## Change in volume per atom and gap between filled and empty levels of arsenic-doped crystals that contain oxygen

Below are change in volume per atom and gap between filled and empty levels for 8 arsenic-doped crystals that contain oxygen. The values were computed with PBEsol, using VASP.

```
crystal,crystal structure,defect,change in volume (%),gap between filled and empty levels (eV)
LiTaO3,R3c,"As-doped, cell of 40 atoms",-2.241,2.74
K3BiO3,P2_13,"As-doped, cell of 28 atoms",-1.506,2.71
SiO2,C2,"As-doped, cell of 36 atoms",0.632,1.12
YTaO4,P2/c,"As-doped, cell of 24 atoms",5.633,0.17
ZnO,wurtzite,"As-doped, cell of 36 atoms",3.833,0.00
CuBiSeO,P4/nmm,"As-doped, cell of 32 atoms",0.385,0.00
SnO2,I4_1/amd,"As-doped, cell of 30 atoms",4.472,0.00
GeSn3O8,Immm,"As-doped, cell of 24 atoms",8.448,0.00
```

Crystals with a larger gap between filled and empty levels mostly have a smaller change in volume per atom. The tendency does not hold for As-doped YTaO4 and As-doped CuBiSeO. Although the gap between filled and empty levels of As-doped YTaO4 (0.17 eV) is larger than that of As-doped CuBiSeO (0.00 eV), its change in volume per atom (5.633 %) is larger than that of As-doped CuBiSeO (0.385 %).